### Calculated minimum direct gaps of crystals that contain oxygen

Here we look at 7 crystals that contain oxygen. Their minimum direct gaps were calculated in GPAW with RPBE+D3, and the table below shows the results. Before these calculations, all structures were relaxed with a different method, PBEsol. Only the mean atomic mass stands apart here, as it is obtained from the formula and not from the calculations.

| crystal | mean atomic mass (u) | minimum direct gap (eV) |
|---|---|---|
| ZnSnO2 (P2_1/m) | 54 | 1.488 |
| Zn5CdO6 (R3) | 45 | 0.594 |
| SnSiO4 (P2_1/c) | 35 | 1.995 |
| SnCO4 (P2_1) | 32 | 2.082 |
| SnC2O6 (C222) | 27 | 2.468 |
| Al2O3 (R-3c) | 20 | 6.066 |
| SiO2 (P3_121) | 20 | 6.350 |

There is a general tendency in the table for the minimum direct gap to decrease as the mean atomic mass increases. Contrary to this tendency, ZnSnO2 has a higher mean atomic mass than Zn5CdO6 (54 u against 45 u), while its minimum direct gap is larger (1.488 eV against 0.594 eV). Of all the crystals here, SiO2 has the largest minimum direct gap (6.350 eV), while Zn5CdO6 has the smallest (0.594 eV).